Maximum shift of a host atom and outward shift of the neighbours of point defects in crystals that contain selenium from calculation

We calculated the maximum shift of a host atom and outward shift of the neighbours of 9 point defects in crystals that contain selenium with Stillinger-Weber in LAMMPS 22 Jul 2025, and the table collects the results.

\begin{tabular}{lrrrr}
\hline
crystal & crystal structure & defect & max. shift of a host atom (Å) & mean outward shift of neighbours (Å) \\
\hline
Zn5CdTeSe5 & Cm & Zn vacancy (site 3 of 5), cell of 35 atoms & 0.40 & -0.4 \\
Zn5SeS4 & R3m & Zn vacancy (site 5 of 5), cell of 29 atoms & 0.34 & -0.3 \\
ZnCdTeSe & Cm & Zn-on-Cd antisite, +2.25\% biaxial strain in the (11-20) plane, cell of 32 atoms & 0.12 & -0.1 \\
ZnCdSeS & R3m & Zn-on-Cd antisite, cell of 28 atoms & 0.12 & -0.1 \\
Zn3Te2Se & I-4m2 & Zn vacancy (next to 2 Se and 2 Te), cell of 29 atoms & 0.35 & -0.1 \\
Zn5Se2S3 & Cm & S-on-Se antisite (site 2 of 2), cell of 30 atoms & 0.08 & -0.1 \\
Cd2SeS & P3m1 & Cd vacancy (next to 4 S), cell of 31 atoms & 0.04 & 0.0 \\
ZnCd5Te3Se3 & Cm & Se vacancy (site 2 of 3), cell of 35 atoms & 0.10 & 0.0 \\
Zn5TeSeS3 & R3m & Se-on-S antisite (site 3 of 3), cell of 30 atoms & 0.12 & 0.1 \\
\hline
\end{tabular}

The maximum shift of a host atom ranges from 0.04 Å for the Cd vacancy in Cd2SeS to 0.40 Å for the Zn vacancy in Zn5CdTeSe5. A larger outward shift of the neighbours tends to go with a smaller maximum shift of a host atom in this table. The tendency does not hold for the Se-on-S antisite in Zn5TeSeS3 and the S-on-Se antisite in Zn5Se2S3. Although the Se-on-S antisite in Zn5TeSeS3 has the larger outward shift of the neighbours, 0.1 Å compared with -0.1 Å, its maximum shift of a host atom of 0.12 Å is larger than the 0.08 Å of the S-on-Se antisite in Zn5Se2S3.